**Crystals that contain tungsten: densities of states near the Fermi level**

The following table contains calculated values of the densities of states near the Fermi level for 10 crystals that contain tungsten. The calculations were carried out in Quantum ESPRESSO with AM05. The geometries were taken from an earlier relaxation with PBEsol. The values of the mean atomic mass follow directly from the chemical formula and are not calculated results.

```
crystal   structure  mean atomic mass (u)  DOS within 0.2 eV of the Fermi level (states/eV per atom)
ZrRuWN3         P-6                    70                                                        0.7
WO2        P4_2/mnm                    72                                                        0.3
WMoN2         P-3m1                    77                                                        0.4
NbCo6W        P-6m2                    79                                                        0.9
WMoAs2P2         Cm                    82                                                        0.2
TaWC2          C2/m                    97                                                        0.3
WN        NiAs type                    99                                                        0.4
WP             Pnma                   107                                                        0.4
WMo3           R-3m                   118                                                        0.6
CuW          P4/nmm                   124                                                        0.5
```

In this set of crystals, the mean atomic mass shows no clear dependence on the density of states near the Fermi level. NbCo6W is found to have the highest density of states near the Fermi level in the table (0.9 states/eV per atom), while WMoAs2P2 has the lowest (0.2 states/eV per atom).